Outward shift of the neighbours and maximum shift of a host atom of selenium vacancies

For 15 selenium vacancies we calculated the outward shift of the neighbours and maximum shift of a host atom with PBE+D3(BJ), using VASP, and collected the results in the table below.

```
crystal     crystal structure                                                                   defect  mean outward shift of neighbours (Å)  max. shift of a host atom (Å)
MoSeS                    P3m1                               Se vacancy (site 4 of 4), cell of 35 atoms                                 -0.03                          0.040
Mo2TeSe3                 P3m1                               Se vacancy (site 1 of 3), cell of 23 atoms                                 -0.04                          0.043
ZrHfSe4                 P-3m1                              Se vacancy (next to 3 Hf), cell of 23 atoms                                  0.06                          0.057
Mo2Se3S                  P3m1                               Se vacancy (site 2 of 3), cell of 23 atoms                                 -0.05                          0.059
W2Mo2Se7S                P3m1                               Se vacancy (site 4 of 7), cell of 35 atoms                                 -0.08                          0.089
NbW3Se8                  Pmm2                               Se vacancy (site 1 of 4), cell of 23 atoms                                 -0.06                          0.094
W2Se3S                   P3m1                               Se vacancy (site 1 of 3), cell of 23 atoms                                 -0.08                          0.097
TaMoSe4                 P-6m2                              Se vacancy (next to 3 Ta), cell of 23 atoms                                 -0.11                          0.137
Ga4TeSeS2                P3m1                                             Se vacancy, cell of 31 atoms                                 -0.19                          0.198
Ga4Se3S                  P3m1                               Se vacancy (site 3 of 3), cell of 31 atoms                                 -0.22                          0.222
GaIn3Se4                 P3m1                               Se vacancy (site 2 of 4), cell of 31 atoms                                 -0.28                          0.283
TiPtSe4                 P-3m1                              Se vacancy (next to 3 Ti), cell of 23 atoms                                  0.27                          0.286
HfSe2               CdI2 type  Se vacancy, −0.75% biaxial strain in the (0001) plane, cell of 26 atoms                                  0.29                          0.292
Nb2W2Se3S5               P3m1                               Se vacancy (site 1 of 3), cell of 35 atoms                                  0.15                          0.397
GaInSe2                 P-6m2                              Se vacancy (next to 3 Ga), cell of 31 atoms                                 -0.11                          0.425
```

Knowing the maximum shift of a host atom of a crystal in this table tells you little about its outward shift of the neighbours. If you separate the 5 crystals that contain molybdenum from the others, their mean maximum shift of a host atom is 0.074 Å, against 0.235 Å for the remainder.